Crystals with the cubic perovskite structure that contain oxygen, calculated band gap and minimum optical phonon frequency

Values of band gap and minimum optical phonon frequency are given for 12 crystals with the cubic perovskite structure that contain oxygen. All were obtained from LAK calculations performed with VASP.

```
crystal	band gap (eV)	min. optical phonon at Γ (cm⁻¹)
LaAlO3	4.11	168.15
SrHfO3	4.53	45.68
SrZrO3	3.98	-54.94
SrTiO3	2.40	-97.58
SnPbO3	2.38	-103.57
HfPbO3	3.02	-108.61
PbZrO3	2.87	-129.88
PbTiO3	2.20	-170.08
LiNbO3	2.21	-237.74
TiGeO3	2.44	-249.49
AgNbO3	1.88	-256.23
KNbO3	1.98	-280.52
```

Where the band gap is larger, the minimum optical phonon frequency is mostly higher too. Although HfPbO3 has a larger band gap than SrTiO3 (3.02 eV and 2.40 eV), its minimum optical phonon frequency of -108.61 cm⁻¹ is lower than the -97.58 cm⁻¹ of SrTiO3. The band gap increases at every step of the series SrTiO3 2.40 eV, SrZrO3 3.98 eV, SrHfO3 4.53 eV, where a single element moves down its group. The largest and smallest values of the band gap are those of SrHfO3 (4.53 eV) and AgNbO3 (1.88 eV). Imaginary phonon frequencies are listed in the table as negative numbers. Their presence shows that the structure, as given, is not stable.